For 8 point defects in crystals that contain cadmium, the change in volume per atom and distance to the site's neighbours were calculated with r2SCAN using the unnamed code, and the results are collected in the table below.

```
crystal      crystal structure                      defect  change in volume (%)  mean distance to neighbours (Å)
CdSiP2                   I-42d                      25% Ga                 −2.27                           2.4282
CdSnAs2                  P-4m2  Bi-doped, cell of 32 atoms                  1.92                           2.8794
Ga4CdSb4Se                 R3m   I-doped, cell of 40 atoms                  2.54                           2.9972
Cd2HgTe2Se                Imm2  Sb-doped, cell of 30 atoms                 −0.24                           2.7349
NaCdSb                    Pnma  Ga-doped, cell of 24 atoms                 −0.56                           2.8358
CdCuAgSnSe4                I-4   S-doped, cell of 40 atoms                 −0.73                           2.4602
CdSiAs2                  I-42d  Se-doped, cell of 32 atoms                  0.88                           2.6149
CdTe               zinc blende  Ta-doped, cell of 32 atoms                  0.34                           2.7422
```

I-doped Ga4CdSb4Se has the largest change in volume per atom in the table, at 2.54 %, whereas the smallest change in volume per atom belongs to CdSiP2 with 25% Ga, at −2.27 %. On the whole, the distance to the site's neighbours is larger where the change in volume per atom is larger. Se-doped CdSiAs2 and Ga-doped NaCdSb go against this tendency. The change in volume per atom is larger for Se-doped CdSiAs2 (0.88 %) than for Ga-doped NaCdSb (−0.56 %), whereas the distance to the site's neighbours of Se-doped CdSiAs2, 2.6149 Å, is smaller than that of Ga-doped NaCdSb, 2.8358 Å.